For 14 crystals of space group P4/mmm, the elastic constant C44, mean nearest-neighbour distance and elastic constant C33 are given in the following table. The values were obtained from calculations with PET-OMat-S in UPET. The column of mean atomic mass was not produced by the calculations. It is simply worked out from the formula.

| crystal | C44 (GPa) | mean nearest-neighbour distance (Å) | C33 (GPa) | mean atomic mass (u) |
|---|---|---|---|---|
| Al2PtRh | 87.20 | 2.632 | 295 | 87.99 |
| ZnSnSeS | 20.48 | 2.779 | 96 | 73.78 |
| Mn4Co3Pt | 107.34 | 2.514 | 295 | 73.95 |
| HfZn2Al | 69.56 | 2.849 | 161 | 84.06 |
| Mn6FePtN2 | 53.39 | 2.078 | 227 | 60.86 |
| BaTi2Sb2S | 20.89 | 2.710 | 72 | 84.77 |
| SnPbSeO2 | 23.94 | 2.386 | 119 | 87.38 |
| TiAlRh2 | 76.28 | 2.650 | 264 | 70.17 |
| InAu2Pd | 33.81 | 2.919 | 147 | 153.79 |
| Al4CoNiIr2 | 123.13 | 2.552 | 277 | 76.25 |
| In2Co | 34.13 | 2.683 | 165 | 96.19 |
| RhW | 181.81 | 2.756 | 466 | 143.38 |
| PtW2Si5 | 25.75 | 2.675 | 225 | 87.90 |
| MnNi5Pd6 | 104.79 | 2.622 | 212 | 82.24 |

The highest elastic constant C33 in the table is found for RhW (466 GPa), and the lowest elastic constant C33 for BaTi2Sb2S (72 GPa). It can be seen that elastic constant C44 and elastic constant C33 mostly rise together: the crystals with a higher elastic constant C44 usually have a higher elastic constant C33. The trend does not hold everywhere. Compared with PtW2Si5, HfZn2Al has a higher elastic constant C44 (69.56 GPa against 25.75 GPa), but its elastic constant C33 is lower (161 GPa against 225 GPa). The 3 crystals that contain rhodium have a mean elastic constant C33 of 342 GPa. For the others, a mean of 181 GPa is found.